Calculated band gaps for crystals that contain chlorine

This table holds band gaps for 12 crystals that contain chlorine. The values come from HSE06@PBE calculations run in GPAW 26.7.0. Structural relaxation was done beforehand, with PBEsol. Mean atomic masses are listed for reference. They follow from the formula alone.

| crystal | structure | mean atomic mass (u) | band gap (eV) |
|---|---|---|---|
| CsRbSCl6 | P4_2/mmc | 51.46 | 3.0 |
| Rb2SnPbCl6 | P4/m | 70.95 | 2.1 |
| NaAgCl2 | Amm2 | 50.44 | 3.1 |
| Ba2NaClO6 | Fm-3m | 42.91 | 2.8 |
| Cs3P2Cl9 | P-3m1 | 55.69 | 2.7 |
| Rb2LiInCl6 | Fm-3m | 50.54 | 4.4 |
| K2Ge2Br3Cl3 | P-4m2 | 56.95 | 0.8 |
| Na5LiBr2Cl4 | C2 | 35.29 | 5.8 |
| K2LiBiCl6 | P4/mmm | 50.68 | 2.2 |
| Ca2SbCl | P3m1 | 59.34 | 1.9 |
| SnH5CN2Cl3 | Amm2 | 22.51 | 2.3 |
| AgCl | Cmcm | 71.66 | 1.8 |

For the band gap, the two ends of the table are K2Ge2Br3Cl3 at 0.8 eV and Na5LiBr2Cl4 at 5.8 eV. There is a tendency for the band gap to be smaller in crystals whose mean atomic mass is higher. An exception appears with Rb2LiInCl6 (mean atomic mass 50.54 u, band gap 4.4 eV) and SnH5CN2Cl3 (mean atomic mass 22.51 u, band gap 2.3 eV): the crystal with the higher mean atomic mass, Rb2LiInCl6, has the larger band gap. For Rb2LiInCl6 and K2LiBiCl6 the mean atomic mass is almost the same, 50.54 u and 50.68 u, but the band gaps differ clearly, at 4.4 eV and 2.2 eV.